Calculated density, minimum direct gap and mean nearest-neighbour distance: crystals of three elements

The following 15 crystals of three elements are listed with their density, minimum direct gap and mean nearest-neighbour distance, as calculated in VASP 6.6.1 with vdW-DF2. Unlike the other values, the mean atomic mass is not computed. It is derived from the formula.

```
crystal          density (g/cm³)  minimum direct gap (eV)  mean atomic mass (u)  mean nearest-neighbour distance (Å)
BaSnF6 (R-3m)               4.77                    4.394                  46.3                               2.1291
BaGeF6 (R-3m)               4.56                    4.985                  40.5                               1.9828
SeCO (R3m)                  2.42                    3.832                  35.7                               1.3632
BaSiF6 (R-3m)               4.20                    7.193                  34.9                               1.8710
NaNbO3 (R-3)                4.03                    3.889                  32.8                               2.0102
Si7PbC8 (F-43m)             4.38                    1.911                  31.2                               1.9383
TiVO3 (R3c)                 4.49                    0.532                  29.4                               1.9942
Si7SnC8 (F-43m)             3.68                    1.896                  25.7                               1.9320
TiSiC2 (P-4m2)              3.36                    0.494                  25.0                               1.9757
Si7GeC8 (F-43m)             3.42                    2.001                  22.8                               1.9205
MgBe2P2 (P-3m1)             2.33                    2.948                  20.9                               2.3250
LiBS2 (I-42d)               2.21                    2.859                  20.5                               2.0855
LiAlO2 (R3m)                2.59                    1.960                  16.5                               1.7953
SiC2N4 (Pn-3m)              1.20                    3.676                  15.4                               1.2766
MgBe2N2 (P-3m1)             2.97                    5.046                  14.1                               1.8740
```

The table shows a tendency toward a higher density in crystals with a higher mean atomic mass. SeCO and Si7SnC8 depart from this. The mean atomic mass of SeCO is higher (35.7 u against 25.7 u), but its density is lower (2.42 g/cm³ against 3.68 g/cm³). SeCO is less dense than Si7SnC8 although its atoms are heavier. Its volume per atom is 24.436 Å³, against 11.593 Å³ for Si7SnC8. Since density is mean atomic mass divided by volume per atom, this accounts for the difference. The same departure occurs for MgBe2P2 relative to MgBe2N2: with mean atomic mass at 20.9 u against 14.1 u, the density of MgBe2P2 is lower, at 2.33 g/cm³ against 2.97 g/cm³. MgBe2P2 has heavier atoms than MgBe2N2 yet the lower density. With density equal to mean atomic mass over volume per atom, the explanation is the space each atom of MgBe2P2 occupies, 14.834 Å³ against 7.878 Å³. With only one element changing down its group, the density grows at each step (BaSiF6 4.20 g/cm³, BaGeF6 4.56 g/cm³, BaSnF6 4.77 g/cm³). Of the crystals listed, BaSnF6 has the highest density and SiC2N4 the lowest. The 3 crystals that contain barium have a mean density of 4.51 g/cm³, the others one of 3.09 g/cm³.